This memo covers 13 crystals that contain tantalum. Their densities of states near the Fermi level come from LDA+SOC calculations run in FLEUR and are given in the table that follows. Structural relaxation was done separately, with r2SCAN, ahead of the calculations reported here. The mean atomic mass is listed for reference only. It is taken from the formula and was not calculated.

| crystal | DOS within 0.2 eV of the Fermi level (states/eV per atom) | mean atomic mass (u) |
|---|---|---|
| TiTaC2 (P4/mmm) | 0.3 | 63.2 |
| Ti2Ta3 (I4/mmm) | 1.9 | 127.7 |
| Ta2NbMo3 (P4/mmm) | 0.6 | 123.8 |
| TiTa2Mo3 (P4/mmm) | 1.1 | 116.3 |
| Ta3Nb2 (I4/mmm) | 1.5 | 145.7 |
| TaSi2 (I4/mmm) | 0.3 | 79.0 |
| Ta2WMo3 (P4/mmm) | 0.5 | 138.9 |
| Ta3W2 (I4/mmm) | 0.9 | 182.1 |
| HfTaC2 (P4/mmm) | 0.3 | 95.9 |
| TaNbC2 (P4/mmm) | 0.3 | 74.5 |
| TaS (NiAs type) | 0.6 | 106.5 |
| Ta2VMo3 (P4/mmm) | 0.7 | 116.8 |
| Ta3Mo2 (I4/mmm) | 0.9 | 146.9 |

The mean density of states near the Fermi level is 0.3 states/eV per atom among the 3 crystals that contain carbon and 0.9 states/eV per atom among those that do not. In most rows, a higher density of states near the Fermi level is paired with a higher mean atomic mass. Treat this as a tendency, not a rule. TiTa2Mo3 and Ta2WMo3 go against this tendency. The density of states near the Fermi level of TiTa2Mo3 (1.1 states/eV per atom) is higher than that of Ta2WMo3 (0.5 states/eV per atom), yet its mean atomic mass (116.3 u) is lower than the mean atomic mass of Ta2WMo3 (138.9 u).